Calculated refractive index, formation energy and birefringence of crystals of space group R-3c

The table lists 11 crystals of space group R-3c with their refractive index, formation energy and birefringence. All values come from PBEsol calculations run in the unnamed code.

```
crystal	long-wavelength refractive index	formation energy (eV/atom)	birefringence, extraordinary less ordinary index
LaAlO3	2.2	-3.40	-0.0185
YAlO3	2.1	-3.40	-0.0480
Al2O3	1.8	-3.10	-0.0108
LaGaO3	2.3	-2.77	-0.0611
YGaO3	2.2	-2.75	-0.0817
ScGaO3	2.2	-2.65	-0.1322
LaInO3	2.2	-2.53	-0.1273
SrSnO3	2.1	-2.32	-0.0273
TaHO3	2.6	-2.10	-0.0334
Lu2S3	2.6	-2.05	-0.0168
TaAgO3	2.6	-2.02	0.0030
```

- Go down a group with one element: LaAlO3 −3.40 eV/atom, LaGaO3 −2.77 eV/atom, LaInO3 −2.53 eV/atom. The formation energy climbs steadily along the way.
- Put the refractive index next to the formation energy. Where the refractive index is higher, the formation energy is mostly higher as well.
- Compare LaGaO3 with SrSnO3. The refractive index is 2.3 for LaGaO3 and 2.1 for SrSnO3. The formation energy is −2.77 eV/atom for LaGaO3 and −2.32 eV/atom for SrSnO3. So here the trend breaks, since the formation energy of LaGaO3 is lower.
- Now split the table. 3 crystals contain aluminium. Their mean formation energy is −3.30 eV/atom. The others average −2.40 eV/atom.